Electron mean free path at 300 K, basal-plane phonon-limited resistivity at 300 K and lattice parameter a of crystals of space group P4/mmm

The 6 crystals of space group P4/mmm in the table are listed with their electron mean free path at 300 K, basal-plane phonon-limited resistivity at 300 K and lattice parameter a. These were obtained from calculations with r2SCAN in the unnamed code. Mean atomic masses are obtained from the formulas, independently of any calculation.

```
crystal   electron mean free path at 300 K (nm)  basal-plane phonon-limited resistivity at 300 K (μΩ cm)  a (Å)  mean atomic mass (u)
TaAu                                          7                                                       11   2.89                188.96
TaPt                                         10                                                       10   2.80                188.01
AuRh                                          5                                                       13   2.80                149.94
Al3RhIr2                                     75                                                        5   2.99                 94.72
Al3RhRu2                                     11                                                        8   2.98                 64.33
Al3Ni2Rh                                     18                                                        8   2.90                 50.21
```

The basal-plane phonon-limited resistivity at 300 K tends to fall as the electron mean free path at 300 K rises. In the table, Al3RhIr2 has the longest electron mean free path at 300 K, at 75 nm, and AuRh has the shortest electron mean free path at 300 K, at 5 nm. For the 3 crystals that contain aluminium, the electron mean free path at 300 K averages 35 nm, compared with 7 nm for all others.